The table below gives the elastic constant C12 and formation energy of 9 crystals that contain oxygen, all calculated with SevenNet-l3i5 in SevenNet.

| crystal | structure | C12 (GPa) | formation energy (eV/atom) |
|---|---|---|---|
| CaSc2HfO6 | R3 | 131 | -3.44 |
| Sr2NbAlO6 | Fm-3m | 117 | -2.95 |
| Sr3HfNb2O9 | P-3m1 | 114 | -2.93 |
| LiTaO3 | R3c | 59 | -2.71 |
| Mg5Zn2O7 | I4/mmm | 71 | -2.30 |
| CsLaSb2O7 | P4/mmm | 24 | -1.94 |
| Na3LiO2 | R-3m | 22 | -1.11 |
| Y6Al2O | Fm-3m | 49 | -0.87 |
| Cd3SiO | Pm-3m | 42 | 0.00 |

The formation energy ranges from -3.44 eV/atom for CaSc2HfO6 up to 0.00 eV/atom for Cd3SiO. Broadly, the higher the elastic constant C12, the lower the formation energy, though the rule is not strict. There are exceptions, such as Y6Al2O compared with CsLaSb2O7. The elastic constant C12 is higher for Y6Al2O, at 49 GPa rather than 24 GPa, and yet the formation energy is higher, at -0.87 eV/atom rather than -1.94 eV/atom. The same happens with Cd3SiO and Na3LiO2. Cd3SiO has the higher elastic constant C12, at 42 GPa compared with 22 GPa, and yet its formation energy is higher, at 0.00 eV/atom compared with -1.11 eV/atom for Na3LiO2.